**Debye temperature, mean nearest-neighbour distance and Poisson's ratio of crystals of space group I4/mmm**

For 12 crystals of space group I4/mmm, Debye temperature, mean nearest-neighbour distance and Poisson's ratio were calculated with MACE-MPA-0 using MACE. The results are tabulated below.

| crystal | elastic Debye temperature (K) | mean nearest-neighbour distance (Å) | Poisson's ratio |
|---|---|---|---|
| MoSi2 | 732.01 | 2.6103 | 0.215 |
| NbAl5Ni2 | 582.81 | 2.4939 | 0.243 |
| Co2NiCu | 481.24 | 2.4827 | 0.289 |
| LiNi8 | 460.44 | 2.4702 | 0.300 |
| Ni2CuIr | 392.60 | 2.5565 | 0.313 |
| CoCu2 | 380.11 | 2.5044 | 0.323 |
| Pd8Mo | 324.22 | 2.7259 | 0.330 |
| Pb4TeSe2S | 172.25 | 3.0651 | 0.294 |
| NiAuSn | 168.62 | 2.6902 | 0.399 |
| Rb2PtH4 | 164.89 | 2.0366 | 0.328 |
| Na2SnBi5 | 131.88 | 3.4849 | 0.354 |
| Cs2Cd2I5Br | 128.31 | 3.2068 | 0.313 |

MoSi2 has the highest Debye temperature in the table, 732.01 K. The lowest Debye temperature, 128.31 K, belongs to Cs2Cd2I5Br. The Poisson's ratio and the Debye temperature largely run against each other: a higher Poisson's ratio usually comes with a lower Debye temperature. One exception is Pd8Mo compared with Cs2Cd2I5Br: its Poisson's ratio is higher (0.330 against 0.313), but its Debye temperature is higher (324.22 K against 128.31 K). For Co2NiCu and Pb4TeSe2S, the Poisson's ratio is nearly equal (0.289, 0.294), whereas the Debye temperature is clearly not (481.24 K, 172.25 K).